Ionisation energy, minimum direct gap and mean nearest-neighbour distance for a set of films with (001) faces

Here you find 9 films with (001) faces. For each of them, the ionisation energy, minimum direct gap and mean nearest-neighbour distance were calculated with PBEsol in VASP 6.6.1, and the table shows the results.

```
crystal         crystal structure                     film  ionisation energy (eV)  minimum direct gap (eV)  mean nearest-neighbour distance (Å)
LiF(001)                        –  10 Å, Li at the surface                     7.7                     7.05                                 1.99
PtSnS(001)                  P2_13                    6.1 Å                     5.5                     0.88                                 2.39
Na2CdSnS4(001)              I-42m                   13.1 Å                     6.2                     0.72                                 2.56
Li3Ag2Br5(001)                  –  14 Å, Ag at the surface                     4.9                     2.87                                 2.71
MgF2(001)                    Pa-3                    9.9 Å                     8.3                     5.57                                 1.96
Sc2AlN3(001)               I4/mmm                    6.5 Å                     3.0                     0.64                                 2.05
ScNbO4(001)                  P2/c                    5.1 Å                     6.9                     2.83                                 1.89
CdBiS2Cl(001)                Pnma                   18.8 Å                     5.0                     0.95                                 2.57
PbS(001)                rock salt                    8.8 Å                     4.4                     0.87                                 2.85
```

Of all crystals in the table, LiF(001) has the largest minimum direct gap (7.05 eV), and Sc2AlN3(001) has the smallest minimum direct gap (0.64 eV). The ionisation energy and the minimum direct gap tend to move together in this table, although not every pair of crystals follows the pattern. Not every pair fits. Take Na2CdSnS4(001) (ionisation energy 6.2 eV, minimum direct gap 0.72 eV) and Li3Ag2Br5(001) (ionisation energy 4.9 eV, minimum direct gap 2.87 eV): Na2CdSnS4(001) has the higher ionisation energy, yet its minimum direct gap is smaller. The 4 crystals that contain sulfur have a mean minimum direct gap of 0.85 eV, the others one of 3.79 eV.